We calculated the volume per atom and Debye temperature of 13 crystals that contain tantalum with PET-OMAD-S, running the calculations in UPET 0.3.1. The table gathers the results. Unlike the other values, the mean atomic mass is simply worked out from the formula of each crystal.

| crystal | structure | volume per atom (Å³) | mean atomic mass (u) | elastic Debye temperature (K) |
|---|---|---|---|---|
| TaNb2V2N5 | R3m | 9.73 | 54 | 563 |
| Ta5VC6 | P-3m1 | 10.58 | 86 | 527 |
| ZrTaC2 | P-3m1 | 11.75 | 74 | 583 |
| TaAlRu2 | P4/mmm | 14.34 | 103 | 444 |
| Zr2Ta2CN | P3m1 | 14.67 | 95 | 369 |
| TiTa4Ru5 | P4/mmm | 15.19 | 128 | 314 |
| TaNbP2 | Pmm2 | 15.51 | 84 | 456 |
| TaIr | P4/mmm | 15.61 | 187 | 310 |
| TaW6Mo | R-3m | 15.86 | 172 | 326 |
| Ta2NbW3 | Cmmm | 16.52 | 168 | 261 |
| TaNb | CsCl type | 17.61 | 137 | 163 |
| TaNbAs2 | Pm | 19.60 | 106 | 270 |
| TaVSe5 | P-1 | 20.80 | 90 | 273 |

A crystal with a larger volume per atom will, more often than not, have a lower Debye temperature. Not every pair follows this rule. TaNbP2 has a larger volume per atom than Zr2Ta2CN (15.51 Å³ against 14.67 Å³), yet its Debye temperature is higher: 456 K against 369 K. We can also point to TaVSe5 and Ta2NbW3 as an exception. The values of volume per atom are 20.80 Å³ and 16.52 Å³, so TaVSe5 has the larger volume per atom. Its Debye temperature, though, is higher than that of Ta2NbW3, with 273 K against 261 K. The 3 crystals that contain carbon have a mean Debye temperature of 493 K. For the others the mean is 338 K.